## Young's modulus, band gap, Debye temperature and mean nearest-neighbour distance of crystals of space group Cm

Listed below are 13 crystals of space group Cm, each with its Young's modulus, band gap, Debye temperature and mean nearest-neighbour distance, all calculated with PBEsol as implemented in the unnamed code.

```
crystal       Young's modulus (GPa)  band gap (eV)  elastic Debye temperature (K)  mean nearest-neighbour distance (Å)
K2Li3TlI3Br3                  20.15           3.30                            143                                2.979
In3Ag3Te5Se                   60.21           0.00                            196                                2.853
Cs2LiGaH5F                    25.96           1.72                            219                                1.970
Zn2CdTe2S                     57.89           0.68                            223                                2.467
AlGa3Bi2As2                   73.24           0.00                            239                                2.528
TaAg2Pt2                     214.93           0.00                            294                                2.733
LuY2ScO6                      95.50           3.90                            339                                2.124
Si7Ge4Pb                     115.27           0.00                            384                                2.390
Ni3PtW                       290.11           0.00                            391                                2.528
Al3GaIn2P6                   105.74           1.34                            403                                2.385
In2SiGeO7                    135.18           2.47                            444                                1.762
AlB2SbAsP                    171.33           0.17                            508                                2.139
Si2C                         219.63           0.00                            783                                1.860
```

The Young's modulus and the Debye temperature rise together in most cases, though not in every pair of crystals. TaAg2Pt2 departs from this trend. Its Young's modulus is higher than that of Al3GaIn2P6 (214.93 GPa against 105.74 GPa), yet its Debye temperature is lower (294 K against 403 K). The comparison of Ni3PtW with AlB2SbAsP likewise departs from the trend. Here Ni3PtW exhibits the higher Young's modulus (290.11 GPa versus 171.33 GPa), yet its Debye temperature of 391 K is lower than the 508 K found for AlB2SbAsP. The 3 crystals that contain silicon have a mean Debye temperature of 537 K, compared with 296 K for the remainder. As a rule, PBEsol gives band gaps that are smaller than measured. A calculation of this type says nothing about whether a given crystal can be made, and some of those listed here exist only on paper.